Results for crystals of four elements: density and volume per atom

The table below lists the density and volume per atom of 9 crystals of four elements, all calculated with HSE06 in VASP 6.6.1.

```
crystal     structure  density (g/cm³)  volume per atom (Å³)
AlGaAg2Te4         Pc            5.539                30.834
Cu2HgSnTe4         C2            6.542                30.359
GaCdAsSe          R3m            5.443                25.629
MgGa2SiAs4       Aem2            4.409                23.139
Mg2AlAgS4         I-4            2.942                21.992
Mg2AlCuS4       I-42m            2.702                20.543
Be4CdSe3S2      I-4m2            4.187                17.826
LiLuRhSb        F-43m            9.693                17.413
Al2GaBiO6          R3            7.020                10.140
```

In terms of volume per atom, Al2GaBiO6 sits at the low end with 10.140 Å³ and AlGaAg2Te4 at the high end with 30.834 Å³. The volume per atom and the density show no obvious trend against each other in this set. The density follows from two numbers: the mean atomic mass and the volume per atom. Divide the first (in u) by the second (in Å³) and multiply by 1.6605 to get g/cm³.